**Table of density and effective electron mass for crystals that contain germanium**

For 16 crystals that contain germanium, the table gives the density and effective electron mass as calculated with r2SCAN+rVV10 in the unnamed code.

```
crystal,structure,density (g/cm³),electron mass (mₑ)
GeBiSb3S7,P3m1,5.0,0.239
Ge3N4,P6_3/m,5.3,0.256
SiGeSn2O8,Cmmm,6.3,0.262
SiGeSn2O8,Immm,6.3,0.268
Si3GeSn4O16,Immm,6.1,0.283
Si3Ge3N8,Cc,4.3,0.378
Si3GeSn2C6,P-62m,4.0,0.390
PbGeO3,R32,8.5,0.418
Si3Ge2SnC6,P-62m,3.7,0.429
HfGeO4,P-3m1,3.5,0.472
SiGeO4,P6_3mc,2.4,0.508
Si2GeO6,C222,2.9,0.527
Sr2HfGeO6,Fm-3m,7.1,0.872
Hf2GeN2O3,Cmc2_1,8.0,1.072
Sc2GeTe4,R-3m,5.5,1.138
Sc2SiGeO7,Cm,3.8,2.117
```

Knowing the effective electron mass of a crystal here says little about its density. With 2.117 mₑ, Sc2SiGeO7 has the largest effective electron mass of all, while the effective electron mass of GeBiSb3S7, 0.239 mₑ, is the smallest in the table.